Band gaps of crystals that contain zinc

In this example, 9 crystals that contain zinc are compared. Their band gaps were calculated with PBEsol, using SIESTA 5.4.2. Before these calculations, the crystal structures had been relaxed with PBE. The mean atomic mass in the table is not a result of the calculations. It follows directly from the formula.

| crystal | structure | band gap (eV) | mean atomic mass (u) |
|---|---|---|---|
| Zn4CdSe5 | I-4m2 | 1.0 | 76.9 |
| MnZn4S5 | P3m1 | 0.4 | 47.7 |
| ZnNi4Pb | P-6m2 | 0.0 | 84.6 |
| Mn4Zn3Au | P4/mmm | 0.0 | 76.6 |
| ZnAl4CdO8 | F-43m | 3.1 | 29.6 |
| Sc2Zn2O5 | P6_3/mmc | 2.5 | 33.4 |
| MgZnO2 | Cm | 1.9 | 30.4 |
| Li4Zn4AsP3 | P-43m | 1.1 | 38.1 |
| ZnNi4 | R-3m | 0.0 | 60.0 |

When the crystals are compared in pairs, the one with the larger band gap usually has the lower mean atomic mass. The trend does not hold everywhere. Compared with ZnNi4, Zn4CdSe5 has a larger band gap (1.0 eV against 0.0 eV), but its mean atomic mass is higher (76.9 u against 60.0 u). For the 3 crystals that contain oxygen, the band gap averages 2.5 eV. The remaining crystals average 0.4 eV.